For 17 crystals with the rock-salt structure that contain oxygen I have put together the density and mean nearest-neighbour distance below. None of these numbers are measured. They come from SevenNet-0 calculations run in SevenNet.

| crystal | density (g/cm³) | mean nearest-neighbour distance (Å) |
|---|---|---|
| BaO | 5.778 | 2.80 |
| PbO | 10.097 | 2.64 |
| SrO | 4.871 | 2.60 |
| LaO | 7.474 | 2.58 |
| SnO | 6.711 | 2.55 |
| NdO | 8.258 | 2.53 |
| CeO | 8.381 | 2.49 |
| YO | 6.066 | 2.43 |
| CaO | 3.288 | 2.42 |
| CdO | 7.792 | 2.39 |
| YbO | 11.751 | 2.37 |
| MnO | 5.151 | 2.25 |
| ZnO | 6.636 | 2.17 |
| CoO | 6.320 | 2.14 |
| MgO | 3.476 | 2.13 |
| CuO | 6.945 | 2.12 |
| NiO | 6.590 | 2.11 |

The mean nearest-neighbour distance ranges from 2.11 Å for NiO up to 2.80 Å for BaO. In this table the density and the mean nearest-neighbour distance show no clear relation to each other. Look at MgO 2.13 Å, CaO 2.42 Å, SrO 2.60 Å, BaO 2.80 Å, where just one element goes down the periodic table within its group. The mean nearest-neighbour distance increases throughout.